### Calculated mean nearest-neighbour distance, density and formation energy for crystals of space group Pn-3m

This table covers 16 crystals of space group Pn-3m. Their mean nearest-neighbour distance, density and formation energy come from MACE-MPA-0 calculations run in MACE 0.3.16.

| crystal | mean nearest-neighbour distance (Å) | density (g/cm³) | formation energy (eV/atom) |
|---|---|---|---|
| Ni3Cu2PdSn2 | 2.6305 | 9.6 | -0.1755 |
| Pa2SO3 | 2.4922 | 9.4 | -2.8376 |
| AlGa3Au2 | 2.6672 | 9.0 | -0.2821 |
| V2CoNi3Sn2 | 2.6150 | 8.7 | -0.0929 |
| Hg3P2 | 2.7501 | 8.6 | 0.4520 |
| Al3GaPt2 | 2.5762 | 8.5 | -0.8228 |
| Ag2O | 2.0930 | 6.8 | -0.1809 |
| Zr2HO3 | 2.2073 | 5.8 | -2.6805 |
| Co2Si3Ge | 2.3612 | 5.6 | -0.3783 |
| Cd3P2 | 2.7172 | 5.4 | 0.1284 |
| Sn3P2 | 2.8431 | 4.9 | 0.2762 |
| Zn3P2 | 2.4719 | 4.6 | -0.0058 |
| Rb3LiO2 | 2.8584 | 3.4 | -0.9362 |
| Na3LiO2 | 2.3499 | 2.2 | -1.3668 |
| Mg3P2 | 2.5991 | 2.1 | -0.4922 |
| Li2O | 1.8363 | 1.3 | -1.6057 |

No clear link between the density and the mean nearest-neighbour distance appears in these data. The 3 crystals that contain lithium have a mean density of 2.3 g/cm³, the others one of 6.8 g/cm³.